Listing of mean nearest-neighbour distance, density and formation energy for crystals of four elements

We calculate mean nearest-neighbour distance, density and formation energy for 14 crystals of four elements with r2SCAN+rVV10, using the unnamed plane-wave code, and list them below. Unlike the other values, the mean atomic mass follows directly from the formula.

\begin{tabular}{lrrrr}
\hline
crystal & mean nearest-neighbour distance (Å) & density (g/cm³) & mean atomic mass (u) & formation energy (eV/atom) \\
\hline
HgSnPb4Te6 (P-3m1) & 3.1697 & 8.13 & 159.47 & -0.372 \\
GaInSbP (Cm) & 2.4944 & 5.20 & 84.32 & -0.210 \\
PtRu3Si3Ge (Pm) & 2.4292 & 9.74 & 81.90 & -0.563 \\
ZrHf2Pb3O9 (P-3m1) & 2.2168 & 9.53 & 80.92 & -2.763 \\
Ni3PtSi3Ge (Pm) & 2.3134 & 8.44 & 66.01 & -0.468 \\
Ca2TaBiO6 (P4/mmm) & 2.2081 & 6.40 & 56.61 & -2.373 \\
Ti2NbSe2S4 (P3m1) & 2.4635 & 4.33 & 52.76 & -1.390 \\
YScInN3 (I4mm) & 2.2647 & 6.25 & 48.45 & -1.386 \\
Al2Si2TeS (P2/m) & 2.3876 & 3.06 & 44.97 & -0.503 \\
ScNb2VB4 (P1) & 2.0896 & 6.08 & 40.62 & -0.736 \\
AgBP2S6 (C2) & 2.0385 & 3.00 & 37.30 & -0.244 \\
Y2SiGeO7 (Cm) & 1.7761 & 4.38 & 35.50 & -3.214 \\
KLiMnCl6 (P312) & 2.3904 & 2.29 & 34.85 & -1.663 \\
Ca2Ti2SO5 (Amm2) & 1.9919 & 3.46 & 28.79 & -3.194 \\
\hline
\end{tabular}

Of all entries, Y2SiGeO7 shows the smallest mean nearest-neighbour distance, 1.7761 Å, and HgSnPb4Te6 the largest mean nearest-neighbour distance, 3.1697 Å. Sorting by mean atomic mass roughly sorts by mean nearest-neighbour distance too: the higher the mean atomic mass, the larger the mean nearest-neighbour distance, on the whole. Compare Ca2TaBiO6 with KLiMnCl6: the mean atomic mass of Ca2TaBiO6 is higher at 56.61 u (against 34.85 u), but its mean nearest-neighbour distance of 2.2081 Å is smaller than the 2.3904 Å of KLiMnCl6. Another case: ZrHf2Pb3O9 shows a higher mean atomic mass than Ti2NbSe2S4 does (80.92 u and 52.76 u), and still its mean nearest-neighbour distance, at 2.2168 Å, is smaller than the 2.4635 Å of Ti2NbSe2S4.

The calculations say nothing about whether all these crystals can be made, and some of them are known only on paper.